**Crystals of space group I4/mmm: volume per atom and density**

Calculations with PBEsol in VASP 6.6.1 provide the volume per atom and density of the 14 crystals of space group I4/mmm shown in the table below.

```
crystal,volume per atom (Å³),density (g/cm³)
HfCo2Si2,13.0,9.0
ScCu3,13.7,7.2
CrSi2,11.6,5.2
LaCo2As2,16.6,8.1
Gd2SbO2,19.6,7.9
Ir2RuSi6,15.1,8.0
MgSn2SeS2,22.9,4.9
HfNb2CN2,11.0,10.2
Ge5Te4S,24.5,6.1
Cu2BiPS2,20.2,5.9
Al2Ni5Cu,11.0,7.7
ThAu2Si2,18.7,12.1
Tl5AuBi6,28.5,12.0
MnAlCo2,11.1,7.5
```

The density is highest for ThAu2Si2, at 12.1 g/cm³, and lowest for MgSn2SeS2, at 4.9 g/cm³. The volume per atom and the density show no discernible correlation here. The relation used throughout is that density equals mean atomic mass divided by volume per atom, where a mass in u and a volume in Å³ give g/cm³ after multiplication by 1.6605. Of the crystals in the table, 3 contain sulfur. Their mean density is 5.6 g/cm³, while that of the remaining crystals is 8.6 g/cm³.